### Mean nearest-neighbour distance and net spin moment per atom for a set of crystals that contain cerium

The following table gives mean nearest-neighbour distance and net spin moment per atom for each of 10 crystals that contain cerium, as calculated at the PBE level in GPAW.

```
crystal,mean nearest-neighbour distance (Å),net moment per atom (μB)
CeGa6Pd (P4/mmm),2.6328,0.07
CeLuSn6 (P4/mmm),3.3007,0.08
CeCu2SiGe (I4mm),2.5566,0.08
CeTaPb2O6 (R3),2.1360,0.10
LaCeBr6 (P-6),3.0780,0.12
CeTi2Si2Sb (P4mm),2.7496,0.14
CeTi2Ge2Sb (P4mm),2.8038,0.16
CeZnCu (Imm2),2.7592,0.22
CeIn2As2 (P-3m1),2.8622,0.23
Ce2TeO2 (I4/mmm),2.5836,0.40
```

No clear connection between the net spin moment per atom and the mean nearest-neighbour distance can be seen in these data. Of all entries, CeGa6Pd shows the smallest net spin moment per atom, 0.07 μB, and Ce2TeO2 the largest, 0.40 μB.